# Computed band gap and effective hole mass for crystals that contain rubidium

The following table holds calculated band gap and effective hole mass for 7 crystals that contain rubidium. SIESTA 5.4.2 was used with LDA for all of them. The atomic positions and cells had already been relaxed with PBEsol.

| crystal | band gap (eV) | hole mass (mₑ) |
|---|---|---|
| Rb2CaHfSe4 (C2/m) | 0.843 | 0.4 |
| RbGa4Tl3Te4Se4 (C222) | 0.734 | 0.5 |
| Rb3Ga4TlTe4Se4 (C222) | 1.231 | 0.7 |
| RbInS2 (I-42d) | 1.826 | 0.7 |
| Rb2TeI3Cl3 (R3m) | 1.726 | 1.0 |
| Rb2GeSe3 (C2/m) | 1.328 | 1.6 |
| Rb3Ca2Cl7 (I4/mmm) | 4.703 | 2.0 |

The band gap and the effective hole mass tend to rise together. There may be exceptions. Not every pair follows the trend. For RbInS2, the band gap is 1.826 eV and the effective hole mass is 0.7 mₑ. For Rb2GeSe3, they are 1.328 eV and 1.6 mₑ. So RbInS2 has the larger band gap but the smaller effective hole mass. 4 crystals in the table contain selenium. Their mean band gap is 1.034 eV. The mean for the others is 2.752 eV. The band gap ranges from 0.734 eV for RbGa4Tl3Te4Se4 to 4.703 eV for Rb3Ca2Cl7.

With LDA, calculated band gaps usually come out below the measured values.